## Crystals that contain oxygen: maximum atomic spin moment and band gap on the k-point mesh

Calculations with r2SCAN in VASP 6.6.1 were carried out for 17 crystals that contain oxygen. The table gives the resulting maximum atomic spin moment and band gap on the k-point mesh. Structural relaxation was carried out separately, with PBE+U, before the present calculations. Gaps under 0.1 eV are given as zero.

```
crystal      structure  max. spin moment of an atom (μB)  gap on the k-point mesh (eV)
Sr2MnCu2O5        Cmmm                               4.2                          0.66
Mg3MnNi3O8        R-3m                               2.9                          1.95
Ca2CoOsO6       P2_1/c                               1.7                          0.00
Ti2CdFeO6       Pmc2_1                               3.7                          0.44
MnRe2O6       P4_2/mnm                               4.4                          0.00
Mn3P2O8         P2_1/c                               4.6                          2.97
BaAl4NiO8         Imm2                               1.7                          1.30
Mn3Fe9O16         Pmm2                               4.4                          0.00
Sr3CrCdO6         R-3c                               2.1                          0.00
NiHg2OF4        Cmc2_1                               1.7                          0.90
Cs2Mn2In2O7      P-31m                               3.9                          0.00
Na2VO3            Pnma                               1.0                          1.29
RbNaCrO3          Cmcm                               2.0                          0.20
Nb2Mn2Co2O9         P1                               4.5                          1.20
VFePt2O6          C2/c                               4.0                          0.00
Ca2MnGe2O8        P4bm                               2.6                          1.78
BaMn4Ni3O12        R-3                               3.8                          0.00
```

For these crystals, knowing the maximum atomic spin moment gives little indication of the band gap on the k-point mesh.